PBE calculations in VASP give the maximum shift of a host atom and outward shift of the neighbours of the 19 niobium vacancies listed here.

```
crystal    crystal structure                                                      defect  max. shift of a host atom (Å)  mean outward shift of neighbours (Å)
Nb                       bcc                                Nb vacancy, cell of 31 atoms                           0.14                                −0.138
Ti5Nb3Si8               Cmmm  Nb vacancy (next to 2 Nb, 8 Si and 2 Ti), cell of 31 atoms                           0.27                                −0.106
NbSi2                 P6_222                                Nb vacancy, cell of 26 atoms                           0.16                                −0.062
NbH2                fluorite                                Nb vacancy, cell of 47 atoms                           0.03                                −0.035
NbW2                  I4/mmm                                Nb vacancy, cell of 26 atoms                           0.03                                −0.029
TaNb6P7                P-6m2                  Nb vacancy (site 2 of 3), cell of 41 atoms                           0.05                                −0.005
NbAs2                   C2/m                                Nb vacancy, cell of 35 atoms                           0.11                                −0.002
Nb4GaSe8               F-43m                                Nb vacancy, cell of 25 atoms                           0.15                                 0.003
Ta3NbC4                Pm-3m                                Nb vacancy, cell of 31 atoms                           0.06                                 0.008
Ti2NbCN2                P3m1                                Nb vacancy, cell of 23 atoms                           0.11                                 0.037
NbVO5                     Cc                                Nb vacancy, cell of 27 atoms                           0.40                                 0.100
NbMoN2                 P-6m2                                Nb vacancy, cell of 35 atoms                           0.11                                 0.101
TaNbN2                  Pmm2                                Nb vacancy, cell of 31 atoms                           0.14                                 0.105
NbSbO5                    Cc                                Nb vacancy, cell of 27 atoms                           0.68                                 0.172
NbFeO4                  Cmmm                                Nb vacancy, cell of 35 atoms                           0.32                                 0.206
TaNbO5                    Pm                                Nb vacancy, cell of 27 atoms                           1.41                                 0.329
NbO2                       –                         Nb vacancy, sheet, cell of 35 atoms                           1.29                                 0.431
ZrHfNb2O8               P422                                Nb vacancy, cell of 23 atoms                           0.57                                 0.544
NaLiNb2O6                 R3                  Nb vacancy (3-fold site), cell of 39 atoms                           1.39                                 0.765
```

The mean maximum shift of a host atom is 0.87 Å among the 7 crystals that contain oxygen and 0.11 Å among the rest. Crystals with a larger outward shift of the neighbours mostly have a larger maximum shift of a host atom as well. Compare the Nb vacancy in Ta3NbC4 with the Nb vacancy in Ti5Nb3Si8: outward shift of the neighbours 0.008 Å against −0.106 Å, maximum shift of a host atom 0.06 Å against 0.27 Å. The outward shift of the neighbours of the Nb vacancy in Ta3NbC4 is larger, and still its maximum shift of a host atom is smaller.